The table below lists maximum shift of a host atom, maximum atomic spin moment and maximum gap near the Fermi level for 7 point defects in crystals that contain phosphorus. These are calculated values, obtained with PBE using VASP.

```
crystal,crystal structure,defect,max. shift of a host atom (Å),max. spin moment of an atom (μB),max. gap near the Fermi level (eV)
Al5GaAsP5,Pmm2,"P-on-Al antisite (next to 4 P), cell of 24 atoms",0.1,0.0,0.49
Zr2Co2SbP,R3m,"Zr-on-Sb antisite, cell of 24 atoms",0.1,0.1,0.33
AlGa4P5,Cm,"P interstitial, cell of 31 atoms",1.1,0.1,0.72
Ga4InP5,Imm2,"Ga vacancy (site 1 of 2), cell of 29 atoms",0.3,0.1,0.93
Sr3P2O8,R-3m,"Sr vacancy (10-fold site), cell of 51 atoms",0.4,0.2,5.50
Ga3InP4,R3m,"Ga vacancy (site 3 of 3), cell of 31 atoms",0.1,0.2,0.76
Al4PN3,Pm,"Al vacancy (site 1 of 4), +1.5% biaxial strain in the (001) plane, cell of 31 atoms",0.6,0.2,1.33
```

The maximum gap near the Fermi level is largest for the Sr vacancy in Sr3P2O8, with 5.50 eV, and smallest for the Zr-on-Sb antisite in Zr2Co2SbP, with 0.33 eV. In most cases, a crystal whose maximum atomic spin moment is larger also has a maximum gap near the Fermi level that is larger. The Zr-on-Sb antisite in Zr2Co2SbP and the P-on-Al antisite in Al5GaAsP5 are a case where the trend breaks. Although the Zr-on-Sb antisite in Zr2Co2SbP has the larger maximum atomic spin moment, at 0.1 μB versus 0.0 μB, its maximum gap near the Fermi level is smaller, at 0.33 eV versus 0.49 eV. Averaged over the 4 entries that contain gallium, the maximum gap near the Fermi level is 0.72 eV, compared with 2.39 eV for the remaining ones.